### Table of maximum atomic spin moment, degree of spin polarisation near the Fermi level and formation energy for crystals that contain germanium

For 6 crystals that contain germanium, the maximum atomic spin moment, degree of spin polarisation near the Fermi level and formation energy were calculated with r2SCAN-L. The calculations were run in VASP, and the results are collected in the table.

| crystal | structure | max. spin moment of an atom (μB) | degree of spin polarisation (%) | formation energy (eV/atom) |
|---|---|---|---|---|
| Co2ReGe | Heusler | 1.771 | 23.3 | 0.254 |
| MnCoAuGe | F-43m | 3.861 | 50.1 | 0.137 |
| MnCoPtGe | F-43m | 3.810 | 43.3 | -0.241 |
| MnCo2Ge | Heusler | 3.135 | 94.2 | -0.275 |
| MnCoIrGe | F-43m | 3.420 | 93.5 | -0.281 |
| MnCoRhGe | F-43m | 3.472 | 86.8 | -0.342 |

Crystals with a higher degree of spin polarisation near the Fermi level tend to have a lower formation energy. MnCo2Ge and MnCoRhGe go against this. Although the degree of spin polarisation near the Fermi level of MnCo2Ge (94.2 %) is higher than that of MnCoRhGe (86.8 %), a higher formation energy is obtained for MnCo2Ge: -0.275 eV/atom against -0.342 eV/atom. For MnCo2Ge, a degree of spin polarisation near the Fermi level of 94.2 % is calculated, which is the highest in the table. The lowest degree of spin polarisation near the Fermi level is that of Co2ReGe, 23.3 %.